This table holds calculated band gaps for 9 crystals that contain hafnium, obtained with vdW-DF3-opt1 in Quantum ESPRESSO 7.5. All structures had first been relaxed with r2SCAN. Unlike the other columns, the mean atomic mass was fixed by the formula alone.

```
crystal     structure  mean atomic mass (u)  band gap (eV)
HfNbV2N4         P3m1                 53.66           0.00
HfNbRu2N4        P3m1                 66.20           0.00
Hf3N2O3          Cmcm                 76.44           3.31
ZrHf3O8          P2/m                 62.89           3.75
HfO2           rutile                 70.16           3.88
HfNbW2N4         P3m1                 86.89           0.00
HfZnCu2Se4      I-42m                 85.86           0.89
HfNbMo2N4        P3m1                 64.92           0.00
HfPbO4         I4_1md                 74.95           0.69
```

We saw no clear link between the mean atomic mass and the band gap of these crystals. For the crystals that contain oxygen, 4 in all, the mean band gap came to 2.91 eV. The others averaged 0.18 eV.